This table collects calculated values of elastic constant C11 and minimum optical phonon frequency for 15 crystals of space group P-6m2. The calculations used PET-OMat-S as implemented in UPET 0.3.1.

| crystal | C11 (GPa) | min. optical phonon at Γ (cm⁻¹) |
|---|---|---|
| NbWB4 | 522.1 | 101.98 |
| Hf2Nb3N5 | 514.3 | 79.84 |
| NbCo6Mo | 388.2 | 123.01 |
| Fe11Ni | 344.6 | 47.75 |
| Ni2Ru2SiGe | 340.8 | -36.45 |
| NbCo6Si2Ge4 | 299.9 | -80.61 |
| LuGaIn2O6 | 235.2 | 61.22 |
| Ru4SiGe | 185.1 | -128.61 |
| ZrWSi2 | 183.8 | 137.91 |
| Zr3Hf2Ga | 153.6 | 40.62 |
| TiGa2Ag | 144.0 | 78.23 |
| Ni2PI | 132.3 | 45.80 |
| Al6CoAu | 101.6 | -124.97 |
| CaMg4Sc | 64.3 | 80.97 |
| KMoAsCl2 | 62.3 | 75.22 |

The minimum optical phonon frequency is highest for ZrWSi2 (137.91 cm⁻¹). It is lowest for Ru4SiGe (-128.61 cm⁻¹). No clear trend links the elastic constant C11 to the minimum optical phonon frequency here. Of the crystals in the table, 3 contain germanium. Their minimum optical phonon frequency averages -81.89 cm⁻¹, against 62.30 cm⁻¹ for the others. In the table of phonon frequencies, a negative value denotes an imaginary frequency. Such a frequency shows that the structure is not stable in this form.